The table lists the maximum zone-centre phonon frequency without LO shift and mean nearest-neighbour distance of 10 crystals that contain tantalum. All values were calculated with LDA in VASP 6.6.1.

| crystal | structure | max. phonon at Γ, no LO shift (cm⁻¹) | mean nearest-neighbour distance (Å) |
|---|---|---|---|
| TaAlO4 | Cmmm | 858.7 | 1.93 |
| TaSeN | P2_1/c | 735.6 | 2.22 |
| Ta4GeC3 | P-43m | 700.2 | 2.13 |
| LuTaO4 | P-4m2 | 690.8 | 2.06 |
| TaPbO3 | cubic perovskite | 598.9 | 2.17 |
| Ta2Al3Co | R-3m | 557.5 | 2.56 |
| TaMnAlIr | F-43m | 318.5 | 2.61 |
| TaNbSb2 | Imm2 | 244.9 | 2.76 |
| TiTaRu2 | Heusler | 217.0 | 2.66 |
| TiTa | Cmmm | 167.0 | 2.78 |

The data show a tendency for the maximum zone-centre phonon frequency without LO shift and the mean nearest-neighbour distance to move in opposite directions. A crystal with a higher maximum zone-centre phonon frequency without LO shift mostly has a smaller mean nearest-neighbour distance. The trend does not hold for TaSeN relative to LuTaO4. The maximum zone-centre phonon frequency without LO shift is higher for TaSeN (735.6 cm⁻¹) than for LuTaO4 (690.8 cm⁻¹). The mean nearest-neighbour distance of TaSeN (2.22 Å) is nonetheless larger than that of LuTaO4 (2.06 Å). TiTa shows the largest mean nearest-neighbour distance in the table, with 2.78 Å. TaAlO4 lies at the other end, with 1.93 Å.